The values in the table were not taken from experiment but calculated with LDA in VASP 6.6.1: they gave the change in volume per atom, density of states near the Fermi level and distance to the site's neighbours of 10 point defects in crystals that contain indium.

| crystal | crystal structure | defect | change in volume (%) | DOS within 0.4 eV of the Fermi level (states/eV per atom) | mean distance to neighbours (Å) |
|---|---|---|---|---|---|
| In2SbP | P3m1 | Si-doped, +0.5% biaxial strain in the (0001) plane, cell of 36 atoms | -0.4 | 0.113 | 2.55 |
| LiInO | P4/mmm | 12.5% Mg, −1.5% biaxial strain in the (001) plane | 2.2 | 0.131 | 2.02 |
| GaInBi2 | R3m | 7.14% Se | -0.9 | 0.168 | 2.67 |
| GaInSbAs | R3m | 25% Zn, +1.5% biaxial strain in the (0001) plane | 0.0 | 0.202 | 2.56 |
| In3As2N | P3m1 | 25% Ge | -0.7 | 0.206 | 2.61 |
| In2Pt10AsP | Pmmm | 5% Ga | 0.5 | 0.304 | 2.82 |
| In4Sb3N | Amm2 | 16.7% Si | -3.7 | 0.350 | 2.56 |
| MgAl2InSi2 | Pmn2_1 | Sn-doped, cell of 24 atoms | 3.1 | 0.354 | 2.92 |
| InIrBi | half-Heusler | Sb-doped, cell of 24 atoms | -0.7 | 0.469 | 2.70 |
| In2CoNi | P4/mmm | 12.5% Al | 1.9 | 0.624 | 2.77 |

As a rule, though not without exceptions, the crystals with the higher density of states near the Fermi level were also those with the larger distance to the site's neighbours. Comparing In4Sb3N with 16.7% Si with GaInBi2 with 7.14% Se gave a counterexample. The density of states near the Fermi level of In4Sb3N with 16.7% Si, 0.350 states/eV per atom, was higher than that of GaInBi2 with 7.14% Se, 0.168 states/eV per atom, whereas its distance to the site's neighbours, 2.56 Å, was smaller than the 2.67 Å found for GaInBi2 with 7.14% Se.